The table lists the mean nearest-neighbour distance and maximum atomic spin moment of 10 crystals of space group I4mm. All values were calculated with PBEsol in VASP 6.6.1.

```
crystal    mean nearest-neighbour distance (Å)  max. spin moment of an atom (μB)
Nb2VCN2                                 2.0927                             0.000
Zr2VCN2                                 2.1302                             0.402
Fe4Ni3                                  2.4385                             2.500
SrNdCoO4                                2.0428                             2.785
EuCoGe3                                 2.4349                             6.442
EuIrGe3                                 2.5652                             6.469
EuRhGe3                                 2.5537                             6.470
EuPtGe3                                 2.6099                             6.512
GdMn2AlAs                               2.5301                             6.747
LiGdAl3                                 2.6060                             6.837
```

Crystals with a larger mean nearest-neighbour distance mostly have a larger maximum atomic spin moment as well. Zr2VCN2 and SrNdCoO4 break the pattern. The mean nearest-neighbour distance is 2.1302 Å for Zr2VCN2 and 2.0428 Å for SrNdCoO4. The maximum atomic spin moment is 0.402 μB for Zr2VCN2 and 2.785 μB for SrNdCoO4, so that of Zr2VCN2 is smaller. EuIrGe3 and GdMn2AlAs are another exception. EuIrGe3 has the larger mean nearest-neighbour distance, with 2.5652 Å against 2.5301 Å. Yet its maximum atomic spin moment is smaller than that of GdMn2AlAs, with 6.469 μB against 6.747 μB. In this table, the maximum atomic spin moment of LiGdAl3 is the largest, at 6.837 μB. That of Nb2VCN2 is the smallest, at 0.000 μB.